### Results for films that contain titanium: surface energy and work function

This entry records the surface energy and work function of 14 films that contain titanium. The values came from PBEsol calculations run in the unnamed code.

```
crystal           crystal structure    film  surface energy (J/m²)  work function (eV)
TiAlBi2O6(11-20)                R-3   8.3 Å                   0.83                 4.1
TiSe(001)                      Pnma   6.2 Å                   1.02                 4.0
ZrTi3CrN5(110)                 I4mm   4.3 Å                   1.41                 2.7
Hf4TiN5(110)                 I4/mmm   6.7 Å                   1.62                 2.4
Ti3AlN4(11-20)                 P3m1   8.0 Å                   1.74                 3.5
Ti5AlSb2(101)                I4/mcm  11.5 Å                   1.78                 3.9
TiVGe2(100)                    Imm2   6.4 Å                   1.83                 3.9
Ti2GaPt2Sb(110)               I-42d   6.4 Å                   1.84                 4.3
TiAl(010)                      C2/m   4.4 Å                   2.00                 3.6
TiNbSi4(010)                   Amm2   7.0 Å                   2.06                 4.6
Ti2InNi2(100)              P4_2/mnm   6.8 Å                   2.17                 4.0
TiMo(100)                      Cmmm   6.3 Å                   2.81                 3.7
TiCoMo(010)                    Ima2  11.7 Å                   2.90                 3.8
HfTiB2(100)                  Pmn2_1   4.7 Å                   3.18                 3.7
```

No clear relation between the surface energy and the work function was seen in this table. At the top of the range for work function stood TiNbSi4(010) with 4.6 eV, and at the bottom stood Hf4TiN5(110) with 2.4 eV.